Computed net spin moment per atom, work function and density of states near the Fermi level for films that contain nickel

We calculated the net spin moment per atom, work function and density of states near the Fermi level of 12 films that contain nickel with PBEsol, using SIESTA. The results are given in the table. Before these calculations, the structures were relaxed with PBE.

| crystal | crystal structure | film | net moment per atom (μB) | work function (eV) | DOS within 0.2 eV of the Fermi level (states/eV per atom) |
|---|---|---|---|---|---|
| VNi2(010) | Immm | 5.3 Å | 0.330 | 4.15 | 1.5 |
| CoNiSi(110) | half-Heusler | 9.5 Å | 0.501 | 4.51 | 1.6 |
| CoNi2Cu3(110) | Pmmm | 4.1 Å | 0.504 | 5.02 | 1.0 |
| NiPd(11-20) | R-3m | 6.7 Å | 0.539 | 4.39 | 1.7 |
| NiPt(100) | C2/m | 4.4 Å | 0.586 | 5.30 | 1.9 |
| Ni3Pt2(100) | C2/m | 3.7 Å | 0.685 | 5.14 | 1.9 |
| CoNiCu(110) | I4mm | 5.3 Å | 0.822 | 4.64 | 1.3 |
| FeNi3(111) | Cu3Au type | 6.1 Å | 1.284 | 5.01 | 0.9 |
| MnNi3(111) | Cu3Au type | 8.2 Å | 1.289 | 4.63 | 1.1 |
| FeNi(101) | P4/mmm | 4.1 Å | 1.829 | 4.75 | 1.1 |
| Fe2NiRu(110) | P4/mmm | 4.2 Å | 1.920 | 4.55 | 1.4 |
| MnFeNi2(100) | I-4m2 | 7.1 Å | 1.964 | 3.98 | 1.0 |

The work function shows no clear trend with the density of states near the Fermi level. The work function is largest for NiPt(100) and smallest for MnFeNi2(100).